### Values of energy above the bulk and band gap obtained for sheets that contain germanium

Using VASP with rev-vdW-DF2, the energy above the bulk and band gap were computed for 11 sheets that contain germanium. The table below summarises the results.

```
crystal,form,energy above the bulk (J/m²),band gap (eV)
MnGeP2Se6,single layer,0.275,0.7
Ge2NCl,single layer,0.280,1.0
GeSnPI,single layer,0.282,1.1
GeSn2Se6,single layer,0.304,0.3
GeSn2Se3S3,2 layers,0.310,0.4
Ge2IN,2 layers,0.327,0.8
AlGe2SbS5,2 layers,0.396,0.0
InGeBiTe4,2 layers,0.400,0.0
Ge2Sb4Te5S3,2 layers,0.434,0.0
Ge2TeSe,3 layers,0.440,0.5
VGe2As,3 layers,0.701,0.0
```

Splitting the table gave a mean band gap of 0.1 eV for the 3 crystals that contain sulfur and of 0.6 eV for the others. The table showed a tendency for the energy above the bulk to be lower in crystals where the band gap was larger. One exception was Ge2TeSe, whose band gap of 0.5 eV was larger than the 0.0 eV of AlGe2SbS5, while its energy above the bulk, 0.440 J/m², was higher than that of AlGe2SbS5, 0.396 J/m².